The table lists volume per atom and density for 10 elemental crystals, calculated with r2SCAN in VASP 6.6.1.

```
crystal  structure  volume per atom (Å³)  density (g/cm³)
Cl             bcc                 20.87              2.8
Zr             bcc                 22.98              6.6
S            Pm-3n                 16.40              3.2
K              hcp                 76.50              0.8
Sc             hcp                 24.95              3.0
Co        P6_3/mmc                  9.97              9.8
Ca             fcc                 43.44              1.5
Pd          P3_121                 14.90             11.9
Ni          I4/mmm                 10.64              9.2
V             Fmmm                 13.70              6.2
```

A larger volume per atom generally goes with a lower density, though not in every case. Zr and S go against this tendency. Zr has the larger volume per atom (22.98 Å³ against 16.40 Å³), yet its density is higher: 6.6 g/cm³ against 3.2 g/cm³. Zr is denser than S although it has the larger volume per atom. The reason is atomic mass: its atoms average 91.22 u, against 32.06 u for S. Density is mean atomic mass over volume per atom, so the heavier atoms decide it. Comparing Pd with Ni gives a further exception. With 14.90 Å³, the volume per atom of Pd is larger than the 10.64 Å³ of Ni, but the density of Pd is higher: 11.9 g/cm³ versus 9.2 g/cm³. Despite more volume per atom, Pd is denser than Ni. Its atoms are heavier on average, 106.42 u against 58.69 u. With density equal to mean atomic mass over volume per atom, that explains the difference.